# Crystals that contain scandium: elastic constant C11, elastic constant C33, elastic constant C13 and formation energy

This table gives calculated values of the elastic constant C11, elastic constant C33, elastic constant C13 and formation energy for 10 crystals that contain scandium, obtained with MACE-MPA-0 in MACE.

| crystal | C11 (GPa) | C33 (GPa) | C13 (GPa) | formation energy (eV/atom) |
|---|---|---|---|---|
| Sc4GaN5 (R-3m) | 404 | 421.7 | 87 | -1.58 |
| YSc2AlN4 (P4/mmm) | 333 | 394.1 | 119 | -1.55 |
| ScIn6BN8 (P-42m) | 159 | 170.2 | 100 | -0.17 |
| Sc2Ni3S2 (R-3m) | 158 | 120.4 | 59 | -0.75 |
| ScAl2GaS6 (R3) | 146 | 147.6 | 57 | -1.06 |
| YSc3Ga3In2P9 (P31m) | 140 | 143.9 | 65 | -0.58 |
| Sc2Zr2GaIn (P-6m2) | 140 | 188.3 | 41 | -0.32 |
| Sc5CoSb3 (P6_3/mcm) | 135 | 96.7 | 36 | -0.74 |
| LaScB2Se6 (R-3) | 83 | 65.0 | 35 | -0.88 |
| ScPO4 (I-4) | 38 | 35.8 | 8 | -3.00 |

The table shows no clear relation between elastic constant C13 and formation energy. No crystal in the table exceeds the formation energy of ScIn6BN8, which is -0.17 eV/atom, and none falls below that of ScPO4, which is -3.00 eV/atom.